We look at 12 rhodium vacancies in crystals that contain rhodium. Their maximum shift of a host atom and density of states near the Fermi level were calculated with PBEsol. The code was the unnamed code.

```
crystal     crystal structure                                                                               defect  max. shift of a host atom (Å)  DOS within 0.4 eV of the Fermi level (states/eV per atom)
CoRh                  WC type                 Rh vacancy, +2% biaxial strain in the (0001) plane, cell of 35 atoms                           0.07                                                      1.299
Fe4Co3Rh               P4/mmm                                                         Rh vacancy, cell of 31 atoms                           0.16                                                      0.734
Zr2Rh                  I4/mcm                                                         Rh vacancy, cell of 23 atoms                           0.03                                                      1.286
Al5Rh2               P6_3/mmc                                           Rh vacancy (9-fold site), cell of 27 atoms                           0.17                                                      0.221
MnAl2FeRh4             P4/mmm                                                         Rh vacancy, cell of 31 atoms                           0.11                                                      0.460
TiMnRh2               Heusler                                                         Rh vacancy, cell of 31 atoms                           0.10                                                      0.523
PtRh                     R-3m                                                         Rh vacancy, cell of 31 atoms                           0.06                                                      1.545
Pt5Rh3                 I4/mmm                                Rh vacancy (next to 10 Pt and 2 Rh), cell of 31 atoms                           0.05                                                      1.553
RhMo                     R-3m                 Rh vacancy, −1% biaxial strain in the (0001) plane, cell of 31 atoms                           0.03                                                      0.995
NiRhAs                 P4/nmm                                                         Rh vacancy, cell of 23 atoms                           0.14                                                      0.349
Rh3Si2                  P-3m1  Rh vacancy (11-fold site), −1% biaxial strain in the (0001) plane, cell of 29 atoms                           0.21                                                      0.268
Rh                   P6_3/mmc                                           Rh vacancy (site 2 of 2), cell of 35 atoms                           0.05                                                      1.471
```

The density of states near the Fermi level ranges from 0.221 states/eV per atom for the Rh vacancy in Al5Rh2 to 1.553 states/eV per atom for the Rh vacancy in Pt5Rh3. Crystals with a higher density of states near the Fermi level mostly have a smaller maximum shift of a host atom. Compare the Rh vacancy in PtRh with the Rh vacancy in RhMo. The Rh vacancy in PtRh has the higher density of states near the Fermi level: 1.545 states/eV per atom against 0.995 states/eV per atom. Its maximum shift of a host atom is larger, though: 0.06 Å against 0.03 Å.